For 9 point defects in crystals that contain phosphorus, the distance to the site's neighbours, substitution energy and density of states near the Fermi level were calculated with PBEsol using the unnamed plane-wave code. The results are tabulated below.

| crystal | crystal structure | defect | mean distance to neighbours (Å) | substitution energy (eV) | DOS within 0.4 eV of the Fermi level (states/eV per atom) |
|---|---|---|---|---|---|
| MoP2 | Cmc2_1 | Au-doped, cell of 36 atoms | 2.58 | 3.98 | 0.23 |
| WP2 | C2/m | Se-doped, cell of 36 atoms | 2.69 | 1.15 | 0.31 |
| WP | WC type | S-doped, cell of 36 atoms | 2.44 | 0.82 | 0.37 |
| CuPSe | Pnma | Ni-doped, cell of 24 atoms | 2.24 | 0.01 | 0.29 |
| HfP | P6_3/mmc | S-doped, cell of 32 atoms | 2.54 | −0.11 | 0.28 |
| LiFeP | P4/nmm | Co-doped, cell of 24 atoms | 2.20 | −0.29 | 0.46 |
| SnP | rock salt | Al-doped, cell of 32 atoms | 2.62 | −0.39 | 0.32 |
| Cr2WP3 | P-6m2 | Nb-doped, cell of 24 atoms | 2.42 | −0.46 | 0.55 |
| InP | rock salt | Al-doped, cell of 32 atoms | 2.57 | −0.51 | 0.50 |

Crystals with a higher density of states near the Fermi level mostly had a lower substitution energy. Against this tendency, the substitution energy of Se-doped WP2 (1.15 eV) was higher than that of S-doped HfP (−0.11 eV), even though Se-doped WP2 had the higher density of states near the Fermi level (0.31 states/eV per atom against 0.28 states/eV per atom). The substitution energy was highest for Au-doped MoP2 (3.98 eV) and lowest for Al-doped InP (−0.51 eV).